**Crystals of space group P3: formation energy, density and band gap**

For 9 crystals of space group P3 I have put together the formation energy, density and band gap below. None of these numbers are measured. They come from r2SCAN calculations run in the unnamed code.

| crystal | formation energy (eV/atom) | density (g/cm³) | band gap (eV) |
|---|---|---|---|
| Ba2Al3GaO8 | -3.098 | 4.3 | 4.338 |
| K4NbSbO6 | -1.996 | 3.7 | 3.263 |
| Ba2Al3FeO8 | -3.003 | 4.2 | 2.819 |
| Sc3Al3Ga2B4N12 | -1.011 | 4.0 | 2.236 |
| Na3S2O | -1.109 | 2.2 | 1.554 |
| Si6Ge2Sn3C | 0.207 | 4.4 | 0.183 |
| Ti3Ir3SiGe2 | -0.857 | 11.0 | 0.000 |
| Ca3Ag3AsP2 | -0.885 | 5.3 | 0.000 |
| Ta3Nb2VN6 | -1.300 | 10.8 | 0.000 |

On the whole, the formation energy goes down as the band gap goes up: where the band gap is larger, the formation energy is mostly lower. The tendency does not hold for Sc3Al3Ga2B4N12 and Ta3Nb2VN6. Although Sc3Al3Ga2B4N12 has a larger band gap (2.236 eV against 0.000 eV), its formation energy (-1.011 eV/atom) is higher than that of Ta3Nb2VN6 (-1.300 eV/atom).